Elastic constant C33 and formation energy of crystals of space group I4/mmm that contain sulfur from calculation

The table below lists the elastic constant C33 and formation energy of 7 crystals of space group I4/mmm that contain sulfur, calculated at the PBEsol level with GPAW.

<table>
<tr><th>crystal</th><th>C33 (GPa)</th><th>formation energy (eV/atom)</th></tr>
<tr><td>SnPb2SeS2</td><td>147</td><td>-0.513</td></tr>
<tr><td>Pb3SeS2</td><td>145</td><td>-0.540</td></tr>
<tr><td>Ga3SbS4</td><td>129</td><td>-0.357</td></tr>
<tr><td>MgPb2SeS2</td><td>122</td><td>-0.774</td></tr>
<tr><td>Li6SeS2</td><td>79</td><td>-1.311</td></tr>
<tr><td>Na6SeS2</td><td>53</td><td>-1.064</td></tr>
<tr><td>K6SeS2</td><td>35</td><td>-1.086</td></tr>
</table>

Of all entries, SnPb2SeS2 shows the highest elastic constant C33, 147 GPa, and K6SeS2 the lowest, 35 GPa. A higher formation energy is mostly found in crystals whose elastic constant C33 is also higher. This trend does not hold for every pair, however. Of SnPb2SeS2 and Ga3SbS4, SnPb2SeS2 has the higher elastic constant C33 (147 GPa against 129 GPa), yet its formation energy (-0.513 eV/atom) is lower than that of Ga3SbS4 (-0.357 eV/atom). The 3 crystals that contain lead have a mean elastic constant C33 of 138 GPa, while the remaining ones average 74 GPa. Replacing one element by its heavier group neighbour lowers the elastic constant C33 at each step of the series Li6SeS2 79 GPa, Na6SeS2 53 GPa, K6SeS2 35 GPa.